# The minimum direct gaps of crystals that contain oxygen

The table below gives the minimum direct gaps of 17 crystals that contain oxygen, calculated with PBE0 in VASP. The structures used here had already been relaxed with another method, PBEsol. Do not confuse the mean atomic mass with the calculated values. It is taken from the formula.

```
crystal    structure  mean atomic mass (u)  minimum direct gap (eV)
Ca2TaBiO6     P2_1/c                  56.6                      1.6
ZnCdO2         P-4m2                  52.4                      2.1
GaInBi2O6      P-6m2                  69.8                      3.8
Sc2AlBiO6      P-6m2                  42.2                      3.9
Y2SeO2         P-3m1                  57.8                      4.1
SrTi2PbO6       Pmm2                  48.7                      4.3
V2O5            Pmmn                  26.0                      4.4
Sr2TiO4       I4/mmm                  41.0                      4.4
TiO2          P2_1/c                  26.6                      4.6
AlGaAg2O4      P-3m1                  47.1                      4.7
LiIO3           P6_3                  36.4                      5.7
LaScAl2O6       Imm2                  33.4                      6.2
HfO2          Pca2_1                  70.2                      7.0
ScBO3           R-3c                  20.8                      7.1
Al2O3          P-3m1                  20.4                      7.2
ZrSi2O6         C222                  27.0                      7.7
Al2O3           R-3c                  20.4                      8.7
```

As a rule, the crystals with a higher mean atomic mass have a smaller minimum direct gap, though the rule is not strict. A counterexample is HfO2, which has a higher mean atomic mass than Sc2AlBiO6 (70.2 u against 42.2 u) and still a minimum direct gap that is larger (7.0 eV against 3.9 eV). Another pair that goes against the trend is LiIO3 and V2O5. The mean atomic mass of LiIO3 is higher, 36.4 u versus 26.0 u, but its minimum direct gap of 5.7 eV is larger than the 4.4 eV of V2O5. The largest minimum direct gap in the table belongs to Al2O3 (R-3c), at 8.7 eV, and the smallest to Ca2TaBiO6, at 1.6 eV. TiO2 and ZrSi2O6 have nearly the same mean atomic mass, 26.6 u and 27.0 u, but clearly different minimum direct gaps: 4.6 eV and 7.7 eV.